How crystals of two elements compare in electronic permittivity, density and maximum zone-centre phonon frequency without LO shift

This table gathers 6 crystals of two elements and gives the electronic permittivity, density and maximum zone-centre phonon frequency without LO shift of each, as PBEsol predicts them in VASP.

```
crystal  structure  electronic relative permittivity  density (g/cm³)  max. phonon at Γ, no LO shift (cm⁻¹)
CaC2          C2/c                              4.11              2.3                               1877.89
GaSe          Pnnm                              8.79              4.8                                293.43
TlI      CsCl type                              7.70              7.8                                 32.58
KBr       P6_3/mmc                              2.22              2.3                                126.68
MgCl2       rutile                              3.07              2.4                                316.03
GeO2        P3_221                              3.18              4.3                                902.16
```

Crystals with a higher electronic permittivity mostly have a higher density as well. With an electronic permittivity of 4.11, CaC2 outranks MgCl2 at 3.07. Its density, however, comes out lower: 2.3 g/cm³ for CaC2 against 2.4 g/cm³ for MgCl2.